Here we turn to 8 crystals of four elements. Their effective electron mass and band gap, as calculated with PBEsol in SIESTA, are listed in the table that follows. Before these calculations were made, the crystal structures had been relaxed with a different method, rev-vdW-DF2.

| crystal | structure | electron mass (mₑ) | band gap (eV) |
|---|---|---|---|
| LaGe2SbTe5 | P3m1 | 0.23 | 0.6 |
| Ge4TeSe2S | Pm | 0.25 | 0.5 |
| YGeSb3Te7 | P3m1 | 0.28 | 0.4 |
| ScTaPb2O6 | Pmm2 | 0.32 | 2.5 |
| LaTaPb2O6 | Pmm2 | 0.40 | 1.8 |
| AlB3As2N2 | Pmm2 | 0.46 | 0.3 |
| AlB3P2N2 | Pmm2 | 0.50 | 0.5 |
| TaPb2BiO6 | Pmm2 | 0.51 | 1.3 |

Setting the effective electron mass beside the band gap, we see no recognizable trend in the values of this table.